A table of crystals that contain lead and their formation energy, volume per atom and density

This table covers 14 crystals that contain lead. Its columns show the formation energy, volume per atom and density. Each value is the result of a calculation with PW91, done in SIESTA 5.4.2.

| crystal | structure | formation energy (eV/atom) | volume per atom (Å³) | density (g/cm³) |
|---|---|---|---|---|
| Si9Pb | I-4m2 | 0.142 | 22.5 | 3.399 |
| Mg5Pb | R32 | −0.027 | 24.1 | 3.772 |
| Si5Ge8Pb3 | Pmm2 | 0.177 | 26.4 | 5.285 |
| Si2Sn2Pb | R3m | 0.245 | 31.3 | 5.315 |
| Sr2TiPbO6 | P4/mmm | −2.435 | 14.1 | 6.178 |
| SiSn6Pb5 | P1 | 0.180 | 38.5 | 6.377 |
| PdPbS2 | Imma | −0.449 | 23.0 | 6.814 |
| Si2SnPb5 | P3m1 | 0.313 | 36.8 | 6.821 |
| GePb | zinc blende | 0.239 | 34.0 | 6.834 |
| SiSn2Pb5 | R3m | 0.264 | 39.4 | 6.863 |
| Ba2TiPbO6 | Fm-3m | −2.490 | 14.8 | 7.044 |
| Sr2HfPbO6 | I4/m | −2.605 | 14.7 | 7.400 |
| ZrTiPb2O6 | P4mm | −2.489 | 14.1 | 7.631 |
| SrHf2PbO6 | P4/mmm | −3.073 | 14.3 | 8.687 |

At the top for formation energy stands Si2SnPb5, with 0.313 eV/atom. At the bottom stands SrHf2PbO6, with −3.073 eV/atom. Crystals with a larger volume per atom mostly have a higher formation energy as well. The rule is not strict, though.

The tendency does not hold for Sr2HfPbO6 and Sr2TiPbO6. With 14.7 Å³ against 14.1 Å³, Sr2HfPbO6 has the larger volume per atom, but with −2.605 eV/atom against −2.435 eV/atom, its formation energy is lower. Group the crystals by whether they contain oxygen. The 5 that do have a mean formation energy of −2.618 eV/atom. The others have 0.120 eV/atom. With PW91, crystals usually end up slightly larger than in measurements. So the densities are slightly too low.